## A table of films with (11-20) faces and their ionisation energy, surface energy, mean nearest-neighbour distance and band gap

We calculated the ionisation energy, surface energy, mean nearest-neighbour distance and band gap of 13 films with (11-20) faces. The method was PBEsol, and the program was VASP. The results fill the table below.

```
crystal,crystal structure,film,ionisation energy (eV),surface energy (J/m²),mean nearest-neighbour distance (Å),band gap (eV)
ScAlMgO4(11-20),R3m,4.9 Å,5.479,1.47,1.895,3.393
Mg2Zn3S5(11-20),R3m,5.8 Å,6.095,0.56,2.304,2.814
LiGaO2(11-20),R-3m,8.7 Å,5.996,1.64,1.948,2.622
NaSbO3(11-20),R-3,8.0 Å,6.886,1.14,2.024,1.909
AlInO3(11-20),R3c,10.3 Å,6.646,1.40,1.913,1.829
MgAlInO4(11-20),R3m,4.9 Å,5.648,1.35,1.901,1.730
Al2GaSbAs2(11-20),P3m1,4.1 Å,5.346,0.54,2.443,1.588
Al3In2P5(11-20),R3m,8.0 Å,5.546,0.79,2.390,1.284
AlSb(11-20),wurtzite,13.0 Å,4.933,0.57,2.652,0.982
GaBSb2(11-20),R3m,4.0 Å,5.037,0.49,2.305,0.878
CdHg2Se3(11-20),P3m1,8.7 Å,5.421,0.23,2.592,0.760
Ga2In2SbAs3(11-20),R3m,10.6 Å,4.802,0.54,2.532,0.637
CdSiN2(11-20),R3m,4.7 Å,5.213,0.90,1.808,0.544
```

At the top for band gap stands ScAlMgO4(11-20), with 3.393 eV. At the bottom stands CdSiN2(11-20), with 0.544 eV. Crystals with a larger band gap mostly have a higher ionisation energy as well. The rule is not strict, though. The tendency does not hold for ScAlMgO4(11-20) and AlInO3(11-20). With 3.393 eV against 1.829 eV, ScAlMgO4(11-20) has the larger band gap, but with 5.479 eV against 6.646 eV, its ionisation energy is lower. The 3 crystals that contain magnesium have a mean band gap of 2.646 eV. The others average 1.303 eV.